## Crystals of the Cu3Au type that contain nickel, computed shear modulus, elastic constant C11 and Poisson's ratio

For 12 crystals of the Cu3Au type that contain nickel, the shear modulus, elastic constant C11 and Poisson's ratio were calculated with PET-OMat-S using UPET. The results are collected in the following table.

```json
[
  {"crystal": "NiAu3", "shear modulus (GPa)": 25.10, "C11 (GPa)": 165.5, "Poisson's ratio": 0.4193},
  {"crystal": "Cd3Ni", "shear modulus (GPa)": 15.53, "C11 (GPa)": 95.2, "Poisson's ratio": 0.4192},
  {"crystal": "NiW3", "shear modulus (GPa)": 62.99, "C11 (GPa)": 300.9, "Poisson's ratio": 0.3962},
  {"crystal": "Ni3Au", "shear modulus (GPa)": 68.03, "C11 (GPa)": 241.2, "Poisson's ratio": 0.3371},
  {"crystal": "NiCu3", "shear modulus (GPa)": 58.63, "C11 (GPa)": 196.6, "Poisson's ratio": 0.3342},
  {"crystal": "Ni3Pd", "shear modulus (GPa)": 79.97, "C11 (GPa)": 255.4, "Poisson's ratio": 0.3135},
  {"crystal": "ScNi3", "shear modulus (GPa)": 66.86, "C11 (GPa)": 202.8, "Poisson's ratio": 0.3012},
  {"crystal": "Ni3Sn", "shear modulus (GPa)": 74.62, "C11 (GPa)": 234.9, "Poisson's ratio": 0.3009},
  {"crystal": "MnNi3", "shear modulus (GPa)": 90.45, "C11 (GPa)": 246.6, "Poisson's ratio": 0.2827},
  {"crystal": "Co3Ni", "shear modulus (GPa)": 95.70, "C11 (GPa)": 250.1, "Poisson's ratio": 0.2721},
  {"crystal": "FeNi3", "shear modulus (GPa)": 95.16, "C11 (GPa)": 237.9, "Poisson's ratio": 0.2534},
  {"crystal": "Fe3Ni", "shear modulus (GPa)": 67.61, "C11 (GPa)": 132.1, "Poisson's ratio": 0.2387}
]
```

Of the crystals in the table, NiAu3 has the highest Poisson's ratio (0.4193) and Fe3Ni the lowest (0.2387). In most cases, a crystal with a higher shear modulus has a lower Poisson's ratio.

The tendency does not hold for Ni3Pd and Fe3Ni. Although the shear modulus of Ni3Pd is higher (79.97 GPa, compared with 67.61 GPa), its Poisson's ratio of 0.3135 is higher than the 0.2387 of Fe3Ni. Another exception concerns Ni3Au and ScNi3. Of the two, Ni3Au has the higher shear modulus, 68.03 GPa as opposed to 66.86 GPa. Its Poisson's ratio, however, is higher than that of ScNi3, at 0.3371 against 0.3012. With values of 68.03 GPa and 67.61 GPa, Ni3Au and Fe3Ni hardly differ in shear modulus. Their Poisson's ratio, however, is 0.3371 and 0.2387 respectively.